**Table of minimum direct gaps for crystals of two elements**

In Quantum ESPRESSO 7.5, we ran r2SCAN calculations on 12 crystals of two elements. The table holds the resulting minimum direct gaps. For the structure relaxation, PBE+D3(BJ) was used, which is not the method behind the values shown here. You do not need a calculation for the mean atomic mass: it is determined by the formula alone.

```
crystal	structure	minimum direct gap (eV)	mean atomic mass (u)
HC	P-3m1	3.981	6.51
TiS3	P2_1/m	0.590	36.01
CdCl2	P-4m2	3.329	61.10
MoS2	R3m	1.907	53.36
PtO2	P6_3mc	2.236	75.69
AgI	wurtzite	1.793	117.39
RuS2	Pa-3	1.048	55.06
ZrS2	I4_1/amd	0.894	51.78
WS3	P4/ncc	1.000	70.00
ZrS2	P4_2/nmc	1.253	51.78
CdCl2	R-3m	4.072	61.10
HgO	Pnma	1.721	108.29
```

The minimum direct gap ranges from 0.590 eV for TiS3 to 4.072 eV for CdCl2 (R-3m). The minimum direct gap does not follow the mean atomic mass in any clear way here. Among the crystals in the table, 6 contain sulfur. Their mean minimum direct gap is 1.115 eV, compared with 2.855 eV for all others.